# Table of maximum lasting d-shell moment, band gap and maximum instantaneous d-shell moment for crystals of space group P4_2/mnm that contain oxygen

Listed here are 6 crystals of space group P4_2/mnm that contain oxygen with their maximum lasting d-shell moment, band gap and maximum instantaneous d-shell moment. The values were calculated with PBEsol+DMFT, using w2dynamics. The geometries were taken from an earlier relaxation with r2SCAN. The calculations assume a paramagnet at 600 K. The mean atomic mass requires no calculation beyond the formula itself.

```
crystal  max. lasting moment of a d shell (μB)  band gap (eV)  max. instantaneous moment of a d shell (μB)  mean atomic mass (u)
V2WO6                                    1.909            0.7                                        2.153                 42.41
MoO2                                     1.634            0.0                                        2.124                 42.65
Ta2NiO6                                  1.858            3.5                                        1.901                 57.40
VO2                                      0.657            0.0                                        1.574                 27.65
Rh2WO6                                   0.000            0.7                                        1.064                 53.96
Ta2CuO6                                  0.914            3.4                                        0.969                 57.94
```

Crystals with a larger band gap tend to have a higher mean atomic mass as well, although the relation is not strict. The tendency does not hold for V2WO6 and MoO2. With a band gap of 0.7 eV, V2WO6 exceeds MoO2 (0.0 eV), while its mean atomic mass of 42.41 u is lower than the 42.65 u of MoO2.